We calculated the effective electron mass, effective hole mass, band gap and formation energy of 8 crystals of space group I-4 that contain sulfur with PBEsol, using the unnamed plane-wave code, and collected the results in this table.

| crystal | electron mass (mₑ) | hole mass (mₑ) | band gap (eV) | formation energy (eV/atom) |
|---|---|---|---|---|
| Al4SeC2S | 0.309 | 0.4 | 1.359 | -0.49 |
| LiIn2AgS4 | 0.182 | 0.5 | 1.222 | -0.70 |
| Al2AgAuS4 | 0.181 | 0.6 | 1.232 | -0.69 |
| BeAg2SnS4 | 0.157 | 0.5 | 0.846 | -0.46 |
| BaCaW2S8 | 0.934 | 1.4 | 1.096 | -0.95 |
| K2GaInS4 | 0.331 | 0.7 | 2.179 | -0.98 |
| AlGaAu2S4 | 0.080 | 0.2 | 0.303 | -0.49 |
| NaGaSnS4 | 0.360 | 1.0 | 2.390 | -0.71 |

Crystals with a larger effective hole mass tend to have a larger effective electron mass as well. Al2AgAuS4 and Al4SeC2S go against the trend. With 0.6 mₑ against 0.4 mₑ, Al2AgAuS4 has the larger effective hole mass, yet its effective electron mass of 0.181 mₑ is smaller than the 0.309 mₑ of Al4SeC2S. The mean effective hole mass is 0.4 mₑ across the 3 crystals that contain aluminium, compared with 0.8 mₑ across the others.